### Calculated values of band gaps for crystals of space group Imm2 that contain phosphorus

The following table reports calculated band gaps for 6 crystals of space group Imm2 that contain phosphorus, obtained with PBE in SIESTA. Prior to these calculations, the crystal structures were relaxed with PBEsol. The mean atomic mass listed in the table is not a calculated quantity but follows directly from the chemical formula.

```json
[
  {"crystal": "TaNbP2", "mean atomic mass (u)": 83.95, "band gap (eV)": 0.000},
  {"crystal": "Ta2AsP", "mean atomic mass (u)": 116.95, "band gap (eV)": 0.000},
  {"crystal": "Al3In2P5", "mean atomic mass (u)": 46.55, "band gap (eV)": 1.271},
  {"crystal": "Al3SbP2", "mean atomic mass (u)": 44.11, "band gap (eV)": 0.685},
  {"crystal": "AlGa2P3", "mean atomic mass (u)": 43.23, "band gap (eV)": 1.622},
  {"crystal": "NbAs2PI2", "mean atomic mass (u)": 87.92, "band gap (eV)": 0.000}
]
```

For the 3 crystals that contain aluminium, we obtain a mean band gap of 1.193 eV, while the rest average 0.000 eV. A larger band gap is, for most of the crystals, accompanied by a lower mean atomic mass. This trend is not without exceptions. Al3In2P5 has a larger band gap than Al3SbP2 (1.271 eV against 0.685 eV), yet its mean atomic mass is higher (46.55 u against 44.11 u).